**Calculated shear modulus, lattice parameter a and minimum direct gap of crystals of space group Pa-3**

Using the unnamed code at the r2SCAN level, the shear modulus, lattice parameter a and minimum direct gap were worked out for 7 crystals of space group Pa-3, as the table shows.

\begin{tabular}{lrrr}
\hline
crystal & shear modulus (GPa) & a (Å) & minimum direct gap (eV) \\
\hline
AlAs & 50 & 6.970 & 0.798 \\
RuTe2 & 85 & 6.442 & 0.514 \\
PtAs2 & 99 & 6.009 & 1.120 \\
HfO2 & 113 & 5.160 & 4.952 \\
RuS2 & 132 & 5.632 & 1.150 \\
FeS2 & 145 & 5.404 & 0.990 \\
GeO2 & 171 & 4.694 & 1.928 \\
\hline
\end{tabular}

At one end of the range was HfO2, with a minimum direct gap of 4.952 eV. At the other was RuTe2, with 0.514 eV. Broadly, the crystals with the larger minimum direct gaps were those with the smaller lattice parameters a. Not every pair followed this tendency. AlAs had the larger minimum direct gap (0.798 eV against 0.514 eV for RuTe2), yet its lattice parameter a was larger: 6.970 Å against 6.442 Å.